**Calculated minimum direct gap, ionisation energy and electron affinity of films with (010) faces**

The calculations covered 12 films with (010) faces. They were done in VASP with r2SCAN. The table records the minimum direct gap, ionisation energy and electron affinity for each. Before these calculations, the structures were relaxed with LDA.

```
crystal           crystal structure                     film  minimum direct gap (eV)  ionisation energy (eV)  electron affinity (eV)
Ta2O5(010)                     Cmmm                   19.4 Å                    2.430                     5.8                     4.5
GaAl3As4(010)                    Cm                    9.9 Å                    2.054                     5.6                     3.8
ZnCd2Hg3Te6(010)                 Cm                   20.2 Å                    1.022                     5.1                     4.1
Sc2GeTe3Se(010)                Imm2                    5.7 Å                    1.047                     4.5                     4.1
TiO2(010)                      Pnma                    9.2 Å                    3.662                     7.7                     4.1
GaIn2AsP2(010)                 Imm2                    6.1 Å                    1.185                     5.0                     4.4
Sc2AlIn3N6(010)                C2/m                    9.5 Å                    0.880                     4.1                     3.2
V2O5(010)                      Pmmn                    5.8 Å                    1.872                     6.5                     5.2
Sb4Te3S3(010)                  C2/m                    4.1 Å                    1.560                     5.0                     3.5
AlGa4As5(010)                    Cm                    8.0 Å                    1.550                     5.3                     4.0
MgZn2TeS2(010)                    –  12 Å, Te at the surface                    1.698                     4.7                     3.0
CdSb(010)                      Pbca                    4.1 Å                    1.474                     4.6                     3.5
```

A higher ionisation energy generally went with a larger minimum direct gap. This was a tendency, not a strict rule. ZnCd2Hg3Te6(010) went against this. Its ionisation energy was higher than that of MgZn2TeS2(010) (5.1 eV against 4.7 eV). Yet its minimum direct gap was smaller: 1.022 eV against 1.698 eV. The ionisation energy ranged from 4.1 eV for Sc2AlIn3N6(010) to 7.7 eV for TiO2(010). The 3 crystals that contain oxygen had a mean ionisation energy of 6.7 eV. The others averaged 4.9 eV.